Calculated minimum direct gap and effective electron mass are given for 8 crystals of space group C2/m, using LAK as implemented in VASP 6.6.1. All structures had previously been relaxed at the PBE level.

```
crystal    minimum direct gap (eV)  electron mass (mₑ)
Sr2HfPbO6                    2.598               0.411
TaPb2BiS6                    1.118               0.332
TaPb2SbS6                    0.717               0.255
Sr2HfTiO6                    3.307               0.850
YSc2Al3N6                    1.539               0.353
Sr2HfSnO6                    4.968               0.404
La4Y2O9                      4.522               1.305
ZnSiO3                       3.456               0.338
```

The data show a tendency for effective electron mass to be larger where minimum direct gap is larger. An exception is Sr2HfSnO6, whose minimum direct gap of 4.968 eV exceeds that of Sr2HfTiO6 (3.307 eV), yet whose effective electron mass (0.404 mₑ) is smaller than that of Sr2HfTiO6 (0.850 mₑ). The trend is also broken by ZnSiO3, whose minimum direct gap (3.456 eV) is larger than that of Sr2HfPbO6 (2.598 eV) but whose effective electron mass (0.338 mₑ) is smaller than the 0.411 mₑ found for Sr2HfPbO6. The 5 crystals that contain oxygen have a mean minimum direct gap of 3.770 eV, the others 1.125 eV.